Calculated values of band gap and lattice parameter a follow for 8 crystals of space group I-4m2. Method: PBE+D3(BJ). Program: GPAW. Mean atomic mass is included for reference. It is derived from the formula alone.

```
crystal	mean atomic mass (u)	band gap (eV)	a (Å)
Ti2CO2	27.9	0.9	3.276
Al3As2P	43.6	1.4	3.960
Ga3As2P	65.0	0.8	3.984
GeSn2O2	68.4	0.0	3.718
Ga3BiP2	80.0	0.0	4.072
GaIn2As3	87.4	0.0	4.217
In3As2P	87.5	0.0	4.268
Hg2PbSeS2	125.2	0.6	4.389
```

Hg2PbSeS2 has the largest lattice parameter a in the table, at 4.389 Å. Ti2CO2 has the smallest, at 3.276 Å. Sorting by mean atomic mass roughly sorts by lattice parameter a too. A higher mean atomic mass mostly means a larger lattice parameter a. An exception: GeSn2O2 has a higher mean atomic mass than Al3As2P (68.4 u, 43.6 u), but a smaller lattice parameter a (3.718 Å, 3.960 Å). The series Al3As2P 3.960 Å, Ga3As2P 3.984 Å, In3As2P 4.268 Å replaces one element by the next one down its group. Each step raises the lattice parameter a.

Measured band gaps are usually larger than those calculated with PBE+D3(BJ).